Computed shear modulus, elastic constant C11 and formation energy, crystals of space group F-43m

We calculate the shear modulus, elastic constant C11 and formation energy of 15 crystals of space group F-43m with MACE-MPA-0, using MACE, and collect the results in the table below.

| crystal | shear modulus (GPa) | C11 (GPa) | formation energy (eV/atom) |
|---|---|---|---|
| ScTaIr6B | 145.85 | 514.1 | −0.706 |
| TiNbNi4 | 81.87 | 281.1 | −0.248 |
| TaNbCo4 | 77.16 | 331.0 | −0.195 |
| Mg4SiPbO8 | 71.70 | 213.3 | −2.444 |
| BeCoNiGe | 65.57 | 243.4 | −0.290 |
| TiNbCu4 | 56.55 | 218.2 | 0.045 |
| Al2AsP | 38.55 | 122.0 | −0.550 |
| TiAlCuIr | 37.94 | 198.4 | −0.648 |
| AlNiCuRh | 30.48 | 166.1 | −0.362 |
| In2AsP | 24.12 | 79.2 | −0.233 |
| CaMg4Sc | 23.25 | 61.7 | −0.014 |
| NiPdRh4S8 | 22.05 | 130.3 | −0.441 |
| HfSiO4 | 20.44 | 125.8 | −3.190 |
| CuRh2P2I2 | 8.69 | 62.0 | −0.259 |
| CuRu2P2I2 | 7.21 | 58.9 | −0.173 |

At the top of the range for elastic constant C11 stands ScTaIr6B with 514.1 GPa. At the bottom stands CuRu2P2I2 with 58.9 GPa. As a rule, where the shear modulus is higher, the elastic constant C11 is higher too. The tendency does not hold for Al2AsP and AlNiCuRh. With 38.55 GPa against 30.48 GPa, Al2AsP has the higher shear modulus, yet its elastic constant C11 (122.0 GPa) is lower than that of AlNiCuRh (166.1 GPa). The 4 crystals that contain phosphorus have a mean elastic constant C11 of 80.5 GPa, the others one of 225.8 GPa.